The density and transverse speed of sound of 9 crystals that contain potassium are shown below. They were computed with SIESTA at the AM05 level. Unlike the other values, the mean atomic mass follows directly from the formula.

| crystal | density (g/cm³) | transverse speed of sound (km/s) | mean atomic mass (u) |
|---|---|---|---|
| KH (rock salt) | 1.4 | 2.67 | 20.1 |
| RbKCd2F6 (Fm-3m) | 4.4 | 2.30 | 46.3 |
| KLaBrN (R3m) | 4.5 | 2.19 | 68.0 |
| K4HgAsP (R3m) | 3.0 | 1.74 | 66.1 |
| KGeI2Br (P4/mmm) | 3.9 | 1.74 | 89.1 |
| K2ICl (P4/mmm) | 2.5 | 1.67 | 60.1 |
| K4I3Cl (Pm-3m) | 2.8 | 1.50 | 71.6 |
| KI (rock salt) | 3.0 | 1.37 | 83.0 |
| Cs3KAu4 (Im-3m) | 7.1 | 1.08 | 153.2 |

Most crystals with a higher transverse speed of sound show a lower mean atomic mass. Compare KLaBrN and K2ICl. The transverse speed of sound is 2.19 km/s for KLaBrN and 1.67 km/s for K2ICl. The mean atomic mass is 68.0 u for KLaBrN and 60.1 u for K2ICl. So KLaBrN has the higher transverse speed of sound but the higher mean atomic mass. Of the crystals in the table, KH has the highest transverse speed of sound, at 2.67 km/s. Cs3KAu4 has the lowest, at 1.08 km/s. The 4 crystals that contain iodine have a mean transverse speed of sound of 1.57 km/s. The others have a mean of 2.00 km/s.